### Crystals of space group C2/m that contain aluminium: formation energy and density

We use SIESTA 5.4.2 with PBEsol to calculate the formation energy and density of 19 crystals of space group C2/m that contain aluminium. The table shows the results. The mean atomic mass does not come from the calculations. It follows directly from the chemical formula.

| crystal | formation energy (eV/atom) | density (g/cm³) | mean atomic mass (u) |
|---|---|---|---|
| Al5NiCu4 | -0.32 | 5.551 | 45 |
| AlPb | 0.21 | 8.007 | 117 |
| Nb3AlCo8 | -0.26 | 8.995 | 65 |
| AlCu | -0.25 | 5.505 | 45 |
| AlInO3 | -2.30 | 5.274 | 38 |
| Sr2TaAlTe6 | -0.71 | 6.111 | 115 |
| Al5Ni4Cu | -0.54 | 5.611 | 43 |
| TiTa2Al9 | -0.36 | 5.778 | 54 |
| Ta2NbAlCo8 | -0.30 | 11.049 | 79 |
| Zn2Al5 | 0.01 | 4.061 | 38 |
| TiNb2Al9 | -0.42 | 4.201 | 40 |
| Ta3AlCo8 | -0.31 | 12.078 | 87 |
| CaZrAl8 | -0.15 | 3.044 | 35 |
| Al5Tl2 | 0.14 | 6.184 | 78 |
| TaNbAl2Se8 | -0.68 | 6.063 | 80 |
| Mg2Al5 | 0.02 | 2.436 | 26 |
| MgAl10In | 0.04 | 3.258 | 34 |
| Sc5AlN6 | -2.20 | 4.319 | 28 |
| Sr2TaAlS6 | -1.55 | 4.523 | 58 |

- The density and the mean atomic mass mostly rise together: a higher density usually comes with a higher mean atomic mass.
- Compared with Sr2TaAlS6, Al5Ni4Cu goes against the trend. It has a higher density, 5.611 g/cm³ instead of 4.523 g/cm³, and still its mean atomic mass of 43 u is lower than the 58 u of Sr2TaAlS6.
- The larger volume per atom of Sr2TaAlS6 accounts for its lower density. It amounts to 21.129 Å³, compared with 12.822 Å³ for Al5Ni4Cu. Because density is mean atomic mass over volume per atom, this outweighs the heavier atoms of Sr2TaAlS6.